# Computed distance to the site's neighbours and change in volume per atom for selected point defects in crystals that contain copper

For this exercise, the distance to the site's neighbours and change in volume per atom of 16 point defects in crystals that contain copper were calculated with CHGNet 0.3.0, using the chgnet package, and collected in the table below.

| crystal | crystal structure | defect | mean distance to neighbours (Å) | change in volume (%) |
|---|---|---|---|---|
| CuBiSeO | P4/nmm | Br-doped, cell of 32 atoms | 3.227 | 3.103 |
| Cu4O3 | I4_1/amd | 8.33% N | 1.888 | -0.333 |
| Cu2ZnSnSe4 | I-4 | Si-doped, cell of 32 atoms | 2.338 | -2.215 |
| SrCuP | P6_3/mmc | Zn-doped, cell of 24 atoms | 2.405 | 0.822 |
| Al4Co2CuIr | R-3m | Au-doped, cell of 32 atoms | 2.610 | 1.702 |
| Mg6CuSn | Amm2 | 8.33% In | 3.231 | 1.583 |
| Fe2Co3Cu3 | P-4m2 | 8.33% Ni | 2.528 | -0.025 |
| CuTe2 | Pa-3 | Ag-doped, cell of 24 atoms | 2.943 | 2.463 |
| Cr4AlCuSe8 | F-43m | 12.5% I | 2.779 | 4.609 |
| Zn2CuAs2O8 | P-1 | 12.5% N | 1.757 | -2.485 |
| CuPd | CsCl type | 6.25% Pt | 2.692 | 0.909 |
| Cu3Ag | P4/mmm | 16.7% Au, −2% biaxial strain in the (001) plane | 2.715 | 6.424 |
| AlGaCu2S4 | I-42m | Cl-doped, cell of 32 atoms | 2.814 | 2.080 |
| Cu2ZnSnS4 | I-4 | Ir-doped, cell of 32 atoms | 2.267 | -2.204 |
| CuAuSn8 | C222 | Fe-doped, cell of 40 atoms | 2.674 | -0.950 |
| SrCu4As2 | R-3m | 25% Si | 2.717 | -1.258 |

At one end of the range stood Mg6CuSn with 8.33% In, with a distance to the site's neighbours of 3.231 Å, the largest distance to the site's neighbours in the table. At the other end stood Zn2CuAs2O8 with 12.5% N, with 1.757 Å. On the whole, the distance to the site's neighbours was larger where the change in volume per atom was larger. This did not hold for Cu3Ag with 16.7% Au and Mg6CuSn with 8.33% In. Although the change in volume per atom was larger for Cu3Ag with 16.7% Au (6.424 %) than for Mg6CuSn with 8.33% In (1.583 %), the distance to the site's neighbours of Cu3Ag with 16.7% Au (2.715 Å) was smaller than that of Mg6CuSn with 8.33% In (3.231 Å). The 3 crystals that contain zinc had a mean distance to the site's neighbours of 2.121 Å, against 2.709 Å for the rest.